Crystals that contain arsenic: volume per atom and band gap

Calculated volume per atom and band gap are given for 10 crystals that contain arsenic, using revTPSS as implemented in VASP 6.6.1.

| crystal | volume per atom (Å³) | band gap (eV) |
|---|---|---|
| WAs2 (P6_222) | 15.81 | 0.0 |
| AlIn3SbAsP2 (Pm) | 27.25 | 0.0 |
| TaWMoAs3 (P3m1) | 16.24 | 0.0 |
| In2AsP (R3m) | 27.21 | 0.1 |
| In4AsP3 (Amm2) | 26.59 | 0.4 |
| Al3BAs4 (P-43m) | 20.48 | 0.6 |
| Al2SbAs (P-4m2) | 26.12 | 0.8 |
| K4ZnAs2 (R-3m) | 36.44 | 0.9 |
| Al3AsP2 (P3m1) | 21.35 | 1.3 |
| Al2AsP (R3m) | 21.75 | 1.4 |

Across these crystals, band gap does not follow volume per atom in any evident way. With 36.44 Å³, the volume per atom of K4ZnAs2 is the largest in the set. At the other end, WAs2 has 15.81 Å³.